Crystals that contain calcium: mean nearest-neighbour distance and density

The mean nearest-neighbour distance and density of 13 crystals that contain calcium are shown below. They were computed with LAMMPS at the rigid-ion Morse level. Unlike the other values, the mean atomic mass follows directly from the formula. Not every crystal listed here is known to be possible to make. Calculations of this kind cannot decide this, and some of the crystals exist only on paper.

| crystal | structure | mean nearest-neighbour distance (Å) | density (g/cm³) | mean atomic mass (u) |
|---|---|---|---|---|
| Sr2Ca2Al6O13 | Fmm2 | 1.865 | 2.94 | 27.2 |
| Ca2SiO4 | P2_1/c | 1.806 | 2.97 | 24.6 |
| CaMgO2 | R-3m | 2.226 | 3.47 | 24.1 |
| Ca2TiSiO6 | Fm-3m | 1.997 | 3.99 | 25.2 |
| CaGe2O5 | C2/c | 1.818 | 4.66 | 33.2 |
| SrCaZrTiO6 | F-43m | 2.133 | 4.67 | 36.3 |
| Ca2TiSnO6 | Fm-3m | 2.103 | 4.69 | 34.3 |
| SrCaZr2O6 | P4/mmm | 2.239 | 4.75 | 40.6 |
| BaSrCa2Ti4O12 | I4/mmm | 2.097 | 4.79 | 34.4 |
| BaCaZr2O6 | Fm-3m | 2.253 | 5.25 | 45.6 |
| CaSnO3 | P4mm | 2.144 | 5.29 | 41.4 |
| BaCaSnO4 | Cmc2_1 | 2.170 | 5.66 | 51.4 |
| SrCaSn2O6 | Fm-3m | 2.188 | 5.80 | 46.1 |

The lowest density is found for Sr2Ca2Al6O13, with 2.94 g/cm³. The highest is found for SrCaSn2O6, with 5.80 g/cm³. The table shows a tendency. The higher the density, the higher the mean atomic mass, in most cases. The tendency does not hold for CaMgO2 and Sr2Ca2Al6O13. The density of CaMgO2 is higher: 3.47 g/cm³ against 2.94 g/cm³. But its mean atomic mass is lower: 24.1 u against 27.2 u. The atoms of Sr2Ca2Al6O13 are heavier than those of CaMgO2, yet Sr2Ca2Al6O13 is less dense. The reason is their volume. Each atom of Sr2Ca2Al6O13 takes up 15.3 Å³, against 11.5 Å³ for CaMgO2. Density is mean atomic mass divided by volume per atom, so the larger volume outweighs the higher mass. The mean density is 5.36 g/cm³ for the 4 crystals that contain tin. It is 4.17 g/cm³ for the rest.